This section looks at 11 crystals of space group R-3c. For each of them, the minimum optical phonon frequency and lattice parameter c were calculated with PBE, using the unnamed code.

| crystal | min. optical phonon at Γ (cm⁻¹) | c (Å) |
|---|---|---|
| ScAlO3 | −204 | 12.61 |
| ScBiO3 | −142 | 13.91 |
| AlInO3 | −139 | 13.03 |
| YGaO3 | −126 | 13.05 |
| LaLuO3 | −110 | 14.53 |
| Ga2S3 | 67 | 16.82 |
| InF3 | 88 | 14.57 |
| Gd2O3 | 104 | 15.37 |
| LiNO3 | 112 | 15.45 |
| MnCO3 | 144 | 15.80 |
| NiCO3 | 209 | 14.89 |

On the whole, the lattice parameter c tends to be larger where the minimum optical phonon frequency is higher. NiCO3 and Ga2S3 go against this tendency. NiCO3 has the higher minimum optical phonon frequency of the two (209 cm⁻¹ against 67 cm⁻¹), but its lattice parameter c (14.89 Å) is smaller than that of Ga2S3 (16.82 Å). The highest minimum optical phonon frequency is found for NiCO3 and the lowest for ScAlO3, with values of 209 cm⁻¹ and −204 cm⁻¹.

A negative entry in the phonon table should be read as an imaginary frequency. Its presence tells us that this form of the structure is not stable.